The table below lists the calculated maximum shift of a host atom, density of states near the Fermi level and defect formation energy of 10 oxygen interstitials. All values were obtained with PBEsol in the unnamed code.

| crystal | crystal structure | defect | max. shift of a host atom (Å) | DOS within 0.4 eV of the Fermi level (states/eV per atom) | defect formation energy (eV) |
|---|---|---|---|---|---|
| Si4GeC | P3m1 | O interstitial, cell of 25 atoms | 0.414 | 0.1 | -3.0 |
| Hf2SiGeTe2 | P-4m2 | O interstitial, cell of 25 atoms | 0.338 | 0.2 | -2.3 |
| Al3Pt2 | P-3m1 | O interstitial, −0.8% biaxial strain in the (0001) plane, cell of 31 atoms | 0.226 | 0.2 | -1.0 |
| Ti2MoSi6 | C222 | O interstitial, cell of 37 atoms | 0.349 | 0.3 | -0.4 |
| Zr3TiNb2N6 | Cm | O interstitial, cell of 25 atoms | 0.302 | 0.3 | 0.4 |
| Zr3NbN4 | Cmmm | O interstitial, cell of 33 atoms | 0.321 | 0.3 | 0.1 |
| CrMo3N4 | P-3m1 | O interstitial, cell of 33 atoms | 0.453 | 0.4 | 1.6 |
| NaMnP | P4/nmm | O interstitial, cell of 25 atoms | 0.071 | 0.6 | -0.9 |
| OsMo3 | Pm-3n | O interstitial, cell of 33 atoms | 0.225 | 0.9 | -0.3 |
| Rh | fcc | O interstitial, cell of 28 atoms | 0.222 | 1.3 | 1.8 |

When the crystals are compared pairwise, the one with the higher density of states near the Fermi level mostly has the higher defect formation energy too. Not every pair follows the rule. For the O interstitial in NaMnP the density of states near the Fermi level is 0.6 states/eV per atom and for the O interstitial in Zr3TiNb2N6 it is 0.3 states/eV per atom, yet the defect formation energy of the O interstitial in NaMnP (-0.9 eV) is lower than that of the O interstitial in Zr3TiNb2N6 (0.4 eV).

A further exception appears for the O interstitial in OsMo3 and the O interstitial in CrMo3N4. Here the O interstitial in OsMo3 has a higher density of states near the Fermi level, 0.9 states/eV per atom compared with 0.4 states/eV per atom, but a defect formation energy that is lower, -0.3 eV compared with 1.6 eV. Among these crystals, the O interstitial in Rh has the highest density of states near the Fermi level (1.3 states/eV per atom), while the O interstitial in Si4GeC has the lowest (0.1 states/eV per atom). The mean density of states near the Fermi level is 0.6 states/eV per atom for the crystals outside the group of 3 that contain silicon, and 0.2 states/eV per atom within that group.